### Volume per atom and elastic constant C44 in crystals of four elements, computed values

This table holds the volume per atom and elastic constant C44 of 15 crystals of four elements. The numbers come from CHGNet 0.3.0 calculations run in the chgnet package.

| crystal | structure | volume per atom (Å³) | C44 (GPa) |
|---|---|---|---|
| ZnCu2GeS4 | I-42m | 19.05 | 15 |
| MgCd3Sn4O8 | P3m1 | 17.05 | 7 |
| K2NaScF6 | Fm-3m | 15.93 | 14 |
| K2NaRhF6 | Fm-3m | 15.40 | 10 |
| InAg2SbO5 | P4mm | 15.06 | 4 |
| MgCd2CoO4 | R3m | 14.54 | 17 |
| K2NaAlF6 | Fm-3m | 14.05 | 24 |
| CsGaTc2O6 | P4/mmm | 13.60 | 40 |
| CsGaRu2O6 | P4/mmm | 13.46 | 34 |
| Sc2NiSnO6 | P-6m2 | 12.37 | 49 |
| La2AlRuO6 | P4/mmm | 11.92 | 21 |
| La3Al2FeO9 | P4/mmm | 11.48 | 90 |
| La2AlNiO6 | P4/mmm | 11.35 | 68 |
| NaLuCo4O8 | F-43m | 10.77 | 46 |
| CdCo4CuO8 | F-43m | 10.25 | 22 |

InAg2SbO5 has the lowest elastic constant C44 of all entries. La3Al2FeO9 has the highest elastic constant C44. As a rule, a larger volume per atom comes with a lower elastic constant C44. There may be exceptions. The trend is not strict. For Sc2NiSnO6 the volume per atom is 12.37 Å³, for CdCo4CuO8 it is 10.25 Å³. So Sc2NiSnO6 has the larger volume per atom. But the elastic constant C44 of Sc2NiSnO6 (49 GPa) is higher than that of CdCo4CuO8 (22 GPa). The mean elastic constant C44 is 60 GPa for the 3 crystals that contain lanthanum. It is 24 GPa for the remaining crystals.